## The density of states near the Fermi level and distance to the site's neighbours of point defects in crystals that contain nickel

This table gives 7 point defects in crystals that contain nickel and their density of states near the Fermi level and distance to the site's neighbours. All values come from BEEF-vdW calculations run in VASP 6.6.1.

| crystal | crystal structure | defect | DOS within 0.4 eV of the Fermi level (states/eV per atom) | mean distance to neighbours (Å) |
|---|---|---|---|---|
| NiSi2 | fluorite | Pb-doped, cell of 48 atoms | 0.376 | 2.748 |
| InNi3Sn2 | P6/mmm | Mg-doped, cell of 36 atoms | 0.459 | 2.683 |
| AlNi | CsCl type | 6.25% Hf | 0.451 | 2.585 |
| Ni2Ge | P6_3/mmc | As-doped, cell of 36 atoms | 0.621 | 2.559 |
| AlNi7 | Fm-3m | Zn-doped, cell of 32 atoms | 1.284 | 2.527 |
| HfNi2Si2 | I4/mmm | Sn-doped, cell of 25 atoms | 0.561 | 2.480 |
| Co5NiS8 | F-43m | Au-doped, cell of 56 atoms | 0.678 | 2.389 |

Of the crystals in the table, Zn-doped AlNi7 has the highest density of states near the Fermi level, at 1.284 states/eV per atom. Pb-doped NiSi2 has the lowest, at 0.376 states/eV per atom. The table shows a tendency. The larger the distance to the site's neighbours, the lower the density of states near the Fermi level, in most cases. Mg-doped InNi3Sn2 and AlNi with 6.25% Hf are an exception. Mg-doped InNi3Sn2 has the larger distance to the site's neighbours (2.683 Å against 2.585 Å). Yet its density of states near the Fermi level is higher, at 0.459 states/eV per atom against 0.451 states/eV per atom.